Crystals that contain silicon: volume per atom, density and density of states near the Fermi level

The table lists volume per atom, density and density of states near the Fermi level for 10 crystals that contain silicon. All values were calculated at the PBE level with GPAW.

```
crystal     structure  volume per atom (Å³)  density (g/cm³)  DOS within 0.2 eV of the Fermi level (states/eV per atom)
Ta3SiC4         P-43m                 13.32             9.64                                                      0.568
SiGe2Sn           R3m                 25.83             4.69                                                      0.054
NaSi        CsCl type                 20.45             2.07                                                      0.421
HfTiSi4          Amm2                 15.46             6.06                                                      0.239
InSi        rock salt                 22.23             5.34                                                      0.503
ZnSiAsP           R3m                 21.01             3.94                                                      0.276
NiPtSiGe       Pmc2_1                 14.59            10.09                                                      0.277
Ni2Si        P6_3/mmc                 11.04             7.29                                                      0.574
Pd5PtSi2Ge       Amm2                 14.98            10.55                                                      0.204
SiGeSn2          P3m1                 28.81             4.87                                                      0.244
```

In this table, the volume per atom tends to drop as the density rises. The tendency does not hold for Pd5PtSi2Ge compared with Ni2Si. Pd5PtSi2Ge has the higher density, 10.55 g/cm³ against 7.29 g/cm³. Its volume per atom of 14.98 Å³ is still larger than the 11.04 Å³ of Ni2Si. Density is the mean atomic mass divided by the volume per atom. For Pd5PtSi2Ge, the volume per atom is larger than for Ni2Si. But the mean atomic mass is also larger: 95.11 u against 48.49 u. That difference in mass is why Pd5PtSi2Ge ends up denser. The volume per atom ranges from 11.04 Å³ for Ni2Si to 28.81 Å³ for SiGeSn2.